# Computed values of formation energy, density and elastic constant C13 for crystals that contain selenium

This table holds calculated formation energy, density and elastic constant C13 for 8 crystals that contain selenium. I ran the calculations in the unnamed plane-wave code at the PBE+D3(BJ) level. The mean atomic mass in the table is not a calculated result. It follows from the formula.

```
crystal     structure  formation energy (eV/atom)  density (g/cm³)  C13 (GPa)  mean atomic mass (u)
ZrSeS           P-3m1                      −1.507              4.9         10                    67
Zr2Hf3Se10      P-3m1                      −1.334              6.9          9                   101
Hf2TiSe6        P-3m1                      −1.241              7.0         11                    98
Zr3PtSe8        P-3m1                      −1.018              6.5         17                    92
GaSe              R3m                      −0.562              5.1         11                    74
In2SeS          P-6m2                      −0.533              5.1         13                    85
In2SeS2         P-3m1                      −0.355              4.6         14                    75
BiSbSe2S          R3m                      −0.343              6.6         23                   104
```

In this table the highest elastic constant C13 belongs to BiSbSe2S, with 23 GPa, and the lowest elastic constant C13 to Zr2Hf3Se10, with 9 GPa. Where the elastic constant C13 is higher, the formation energy tends to be higher too. One deviation concerns Zr3PtSe8 and In2SeS: with 17 GPa against 13 GPa, Zr3PtSe8 has the higher elastic constant C13, yet its formation energy, −1.018 eV/atom, is lower than the −0.533 eV/atom of In2SeS.